## Calculated distance to the site's neighbours, gap between filled and empty levels and change in volume per atom of point defects in crystals that contain strontium

This exercise uses 9 point defects in crystals that contain strontium. Their distance to the site's neighbours, gap between filled and empty levels and change in volume per atom come from calculations with r2SCAN+D3(BJ)-ATM in the unnamed plane-wave code.

| crystal | crystal structure | defect | mean distance to neighbours (Å) | gap between filled and empty levels (eV) | change in volume (%) |
|---|---|---|---|---|---|
| SrB2C2 | I4/mcm | Ge-doped, cell of 40 atoms | 1.8174 | 0.0 | 3.2 |
| SrTiO3 | cubic perovskite | Ge-doped, cell of 40 atoms | 1.9073 | 2.3 | −1.0 |
| BaSrZr2O6 | I-42m | Ta-doped, cell of 40 atoms | 2.0146 | 0.0 | −0.7 |
| Sr3Al2O6 | I4/mmm | S-doped, cell of 44 atoms | 2.2091 | 2.0 | 3.7 |
| Sr2TaAlO6 | Fm-3m | 8.33% S | 2.3735 | 3.1 | 8.7 |
| SrCu2SiS4 | I-42m | In-doped, cell of 32 atoms | 2.4098 | 0.0 | 2.0 |
| Sr3V2O8 | R-3m | Lu-doped, cell of 26 atoms | 2.6272 | 0.0 | −2.4 |
| Sr2ZnBiP | P2_1/m | Sb-doped, cell of 30 atoms | 2.6530 | 0.6 | −0.5 |
| Sr3BPO3 | P6_3/mmc | 12.5% S | 3.3048 | 0.0 | −0.1 |

There is no clear connection between the distance to the site's neighbours and the gap between filled and empty levels in these data. Sr3BPO3 with 12.5% S has the largest distance to the site's neighbours in the table, 3.3048 Å. The smallest distance to the site's neighbours belongs to Ge-doped SrB2C2, with 1.8174 Å. The distance to the site's neighbours of Sr2TaAlO6 with 8.33% S is 2.3735 Å, close to the 2.4098 Å of In-doped SrCu2SiS4. The gap between filled and empty levels, however, is 3.1 eV for Sr2TaAlO6 with 8.33% S and 0.0 eV for In-doped SrCu2SiS4.